Lattice parameter a and density of states near the Fermi level: results for crystals of space group R-3m that contain nitrogen

We ran HSE06 calculations in the unnamed code for 16 crystals of space group R-3m that contain nitrogen. The table shows the resulting lattice parameter a and density of states near the Fermi level.

```
crystal  a (Å)  DOS within 0.2 eV of the Fermi level (states/eV per atom)
W3N2     2.777                                                       0.38
Ti2AlN   2.959                                                       0.30
Nb2AlN   2.967                                                       0.51
ScVN2    2.997                                                       0.32
HfTiN2   3.107                                                       0.32
InCu2N   3.191                                                       0.33
ScZrN2   3.196                                                       0.21
ZrHfN2   3.209                                                       0.28
Hf3N2    3.209                                                       0.21
Mg2InN   3.213                                                       0.17
Zr2AlN   3.226                                                       0.31
YHfN2    3.291                                                       0.18
LaHfN2   3.343                                                       0.22
Lu3N2    3.387                                                       0.47
InCd2N   3.444                                                       0.25
Y3N2     3.475                                                       0.43
```

Nb2AlN has the highest density of states near the Fermi level, at 0.51 states/eV per atom. Mg2InN has the lowest density of states near the Fermi level, at 0.17 states/eV per atom. The density of states near the Fermi level and the lattice parameter a show no clear relation in this table. The mean density of states near the Fermi level is 0.24 states/eV per atom for the 5 crystals that contain hafnium and 0.33 states/eV per atom for the rest.